### Minimum direct gaps across crystals of two elements

The minimum direct gaps below are computed values. We got them with HSE06 in VASP 6.6.1, for 17 crystals of two elements. We didn't relax the structures in this step. They'd been relaxed with r2SCAN before. The mean atomic mass isn't a calculated result. It follows straight from the formula.

| crystal | minimum direct gap (eV) | mean atomic mass (u) |
|---|---|---|
| TiS2 (Fd-3m) | 0.252 | 37 |
| SrB6 (Pm-3m) | 0.409 | 22 |
| GeTe (rock salt) | 0.490 | 100 |
| Si7Ge (P-43m) | 0.983 | 34 |
| SiGe5 (I-4m2) | 1.094 | 65 |
| LaN (P6_3/mmc) | 1.288 | 76 |
| AgP2 (P2_1/c) | 1.385 | 57 |
| ZrSe2 (P2_1/c) | 1.425 | 83 |
| Si5Ge7 (C2) | 1.498 | 54 |
| InP (P4_2/mnm) | 1.519 | 73 |
| InSe (Pnnm) | 2.009 | 97 |
| HfS2 (P2_1/c) | 2.029 | 81 |
| CuBr (zinc blende) | 2.178 | 72 |
| SnS2 (Fd-3m) | 2.192 | 61 |
| ZnO (R3m) | 2.452 | 41 |
| SnO2 (P3_121) | 3.431 | 50 |
| MgC2 (rutile) | 4.024 | 16 |

The minimum direct gap doesn't tell you much about the mean atomic mass here. They aren't related in any clear way. Which crystal has the largest minimum direct gap? That's MgC2, at 4.024 eV. The smallest belongs to TiS2, at 0.252 eV.